### Table of band gaps for crystals of space group I4/mmm that contain oxygen

For 14 crystals of space group I4/mmm that contain oxygen, the band gaps were calculated with LDA using FLEUR. The results are given in the table. Structural relaxation was carried out beforehand with PBEsol. Mean atomic masses were computed from the formula of each crystal and are not results of the calculations.

```
crystal    mean atomic mass (u)  band gap (eV)
P2SO2                        25            0.0
Sr2TiO4                      41            1.9
HfTi2O6                      41            1.2
Ba2TiO4                      55            1.7
HfSn2O6                      57            0.6
La2CoO4                      57            0.0
Ce2CuO4                      58            0.0
HfTiTa2O8                    60            0.0
Ba2ZrO4                      61            3.0
Nd2PdO4                      66            0.0
YBiSbBrO4                    70            0.8
Ba2HfO4                      74            3.3
Ba2PbO4                      78            1.4
Gd2TeO2                      95            1.0
```

For Ba2TiO4 1.7 eV, Ba2ZrO4 3.0 eV, Ba2HfO4 3.3 eV, the band gap grows with each step down the group of the exchanged element. The data give no indication of a systematic dependence of the mean atomic mass on the band gap. Averaged over the 4 crystals that contain barium, the band gap is 2.4 eV, while the other crystals give a mean of 0.6 eV.